Crystals that contain zinc: volume per atom and band gap

For 11 crystals that contain zinc, the table gives the volume per atom and band gap as calculated with LDA using VASP 6.6.1. Unlike the other columns, the mean atomic mass follows directly from the formula.

```
crystal            volume per atom (Å³)  mean atomic mass (u)  band gap (eV)
ZnCd3Te3Se (R3m)                  30.04                108.05           0.57
Zn4CdTe5 (I-4m2)                  28.22                101.19           1.08
ZnTe (P6_3/mmc)                   27.23                 96.49           0.00
ZnCd4Te2S3 (I4mm)                 21.78                 86.64           0.00
Zn2SeS (P-4m2)                    20.13                 60.45           1.59
ZnIn2SnO4 (P-3m1)                 15.22                 59.72           0.00
Zn3SeS2 (Cc)                      19.62                 56.54           1.80
ZnCu3S4 (P-43m)                   16.92                 48.03           0.00
MgZn3Cd2O6 (P3m1)                 12.76                 45.10           0.19
ZnAlInO4 (R3m)                    10.93                 38.74           1.93
KZnCO3F (P-6m2)                   11.83                 26.21           1.45
```

The volume per atom and the mean atomic mass mostly rise together across the table. One exception is Zn3SeS2. It has a larger volume per atom than ZnIn2SnO4, 19.62 Å³ against 15.22 Å³, but a lower mean atomic mass, 56.54 u against 59.72 u. ZnCd3Te3Se has the largest volume per atom in the table (30.04 Å³). The smallest belongs to ZnAlInO4 (10.93 Å³). Such calculations leave open whether all of these crystals can be made. Several are known only on paper.